In the following table, 11 crystals of space group Immm that contain silicon are compared by their shear modulus, Debye temperature and mean nearest-neighbour distance. These values come from calculations with MACE-MPA-0 in MACE.

```
crystal,shear modulus (GPa),elastic Debye temperature (K),mean nearest-neighbour distance (Å)
TiSi2SnO8,135.2,806.3,1.8442
HfSi2SnO8,128.1,676.0,1.8508
Ir3SiO8,68.3,407.2,1.8839
La3Si2N3O4,96.7,551.0,2.1131
Co4NiSi10,70.7,539.8,2.3173
CoRu2Si6,59.5,451.0,2.3378
CoPd2Si6,19.1,258.1,2.3662
CoPt2Si6,29.7,271.2,2.3755
Nb2CoSi2,130.0,586.1,2.4177
Sc2AlSi2,67.6,576.0,2.5748
VW2Si6,166.3,630.0,2.5795
```

VW2Si6 has the largest mean nearest-neighbour distance in the table (2.5795 Å), while the smallest mean nearest-neighbour distance belongs to TiSi2SnO8 (1.8442 Å). The mean nearest-neighbour distance and the Debye temperature do not seem to be related in any clear way for these crystals.